Calculated bulk modulus, Debye temperature and lattice parameter a of crystals of space group R-3c that contain oxygen

We calculated the bulk modulus, Debye temperature and lattice parameter a of 9 crystals of space group R-3c that contain oxygen with r2SCAN, using VASP, and list them in the following table.

```
crystal  bulk modulus (GPa)  elastic Debye temperature (K)  a (Å)
Al2O3                   260                         1050.5   4.76
CdSiO3                  258                          690.6   5.07
Ga2O3                   233                          621.7   5.00
LaAlO3                  202                          546.1   5.36
SO3                     202                         1204.2   4.34
SeO3                    144                          790.5   4.65
TeO3                    114                          621.1   4.94
La2O3                   107                          334.8   6.24
WO3                      52                          426.3   5.25
```

The Debye temperature is usually higher where the bulk modulus is higher. Exceptions exist. One is CdSiO3, whose bulk modulus of 258 GPa is higher than the 202 GPa of SO3, while its Debye temperature of 690.6 K is lower than the 1204.2 K of SO3. Values of bulk modulus range from 52 GPa for WO3 to 260 GPa for Al2O3.